Here we list densities of states near the Fermi level for 11 crystals of space group R3m. The calculations used SCAN and were run in GPAW 26.7.0. The crystal structures were relaxed with PBE before these calculations. The mean atomic mass is not a calculated result. It follows from the formula.

```
crystal  DOS within 0.2 eV of the Fermi level (states/eV per atom)  mean atomic mass (u)
AuSbTe2                                                       0.58                143.48
ZnSnAsP                                                       0.08                 72.50
GaInSbP                                                       0.14                 84.32
CrCdTe2                                                       0.47                104.90
ZnGeAsP                                                       0.20                 60.98
Li2Ag                                                         0.34                 40.58
Li3GaIn                                                       0.20                 41.07
SiGe2Pb                                                       0.14                 95.14
MnCrTe2                                                       0.40                 90.53
Ge2SnPb                                                       0.12                117.79
AlInSbP                                                       0.04                 73.63
```

The density of states near the Fermi level is highest for AuSbTe2 and lowest for AlInSbP. The values are 0.58 states/eV per atom and 0.04 states/eV per atom. In this table, the density of states near the Fermi level says little about the mean atomic mass.